Computed mean nearest-neighbour distance and surface energy across films with (110) faces that contain tungsten

Using MACE and MACE-MPA-0, we calculated the mean nearest-neighbour distance and surface energy of 11 films with (110) faces that contain tungsten, and the table that follows lists them for each crystal.

| crystal | crystal structure | film | mean nearest-neighbour distance (Å) | surface energy (J/m²) |
|---|---|---|---|---|
| TiCr2WC2(110) | P4mm | 4.3 Å | 1.966 | 2.29 |
| W6C5(110) | C2/m | 13.1 Å | 2.063 | 2.53 |
| WMoN(110) | P2/m | 7.4 Å | 2.078 | 1.84 |
| CrWSi4(110) | C2/m | 11.6 Å | 2.493 | 2.00 |
| TaVWSi6(110) | I4mm | 9.0 Å | 2.526 | 1.73 |
| HfCoW(110) | Fmmm | 6.4 Å | 2.530 | 2.24 |
| WSi2(110) | I4/mmm | 4.6 Å | 2.548 | 1.90 |
| W2Mo3(110) | C2/m | 12.6 Å | 2.675 | 3.40 |
| W4Mo(110) | C2/m | 12.7 Å | 2.688 | 3.60 |
| NbW4(110) | I4/mmm | 9.0 Å | 2.705 | 3.07 |
| AuW(110) | CsCl type | 13.6 Å | 2.733 | -0.08 |

If you compare the surface energy with the mean nearest-neighbour distance, you will not find a consistent pattern in this table. As for the surface energy, the two ends of the range are marked by W4Mo(110) with 3.60 J/m² and by AuW(110) with -0.08 J/m².